Crystals of the WC type compared by lattice parameter c, mean nearest-neighbour distance, density and formation energy

Listed below are 20 crystals of the WC type together with their lattice parameter c, mean nearest-neighbour distance, density and formation energy, as calculated in UPET 0.3.1 at the PET-OMAD-S level.

| crystal | c (Å) | mean nearest-neighbour distance (Å) | density (g/cm³) | formation energy (eV/atom) |
|---|---|---|---|---|
| BN | 2.24 | 1.7997 | 3.57 | 1.1043 |
| MoN | 2.83 | 2.1662 | 9.23 | −0.5331 |
| MoC | 2.81 | 2.1812 | 8.82 | −0.2218 |
| NbN | 2.86 | 2.2172 | 8.32 | −1.3511 |
| MoB | 2.97 | 2.2557 | 7.97 | −0.0836 |
| NbC | 2.86 | 2.2571 | 7.69 | −0.2527 |
| MoP | 3.20 | 2.4386 | 7.49 | −0.7618 |
| NbP | 3.35 | 2.5252 | 6.62 | −1.0935 |
| MoGe | 3.55 | 2.5523 | 9.02 | −0.1462 |
| GaP | 3.16 | 2.5809 | 4.89 | 0.0745 |
| NbAs | 3.49 | 2.6118 | 8.14 | −0.7406 |
| TiRh | 4.08 | 2.6277 | 8.59 | −0.5079 |
| CuPt | 4.28 | 2.6432 | 16.02 | −0.1413 |
| IrRu | 4.31 | 2.6619 | 17.83 | −0.0183 |
| VAl | 4.35 | 2.6861 | 4.60 | −0.1230 |
| IrMo | 4.43 | 2.7285 | 16.40 | −0.1932 |
| AuPt | 4.80 | 2.7733 | 20.37 | 0.0538 |
| TiAl | 4.68 | 2.8115 | 3.88 | −0.2403 |
| TaAl | 4.56 | 2.8321 | 10.31 | −0.1791 |
| SnSb | 5.57 | 3.2932 | 7.63 | 0.1025 |

There is a tendency, rather than a strict rule, for a larger mean nearest-neighbour distance to accompany a larger lattice parameter c. One case running against this is GaP, whose mean nearest-neighbour distance (2.5809 Å) exceeds that of NbP (2.5252 Å) while its lattice parameter c (3.16 Å) is smaller than that of NbP (3.35 Å). Down the group, the mean nearest-neighbour distance climbs steadily: NbN 2.2172 Å, NbP 2.5252 Å, NbAs 2.6118 Å. The mean nearest-neighbour distance ranges from 1.7997 Å for BN up to 3.2932 Å for SnSb.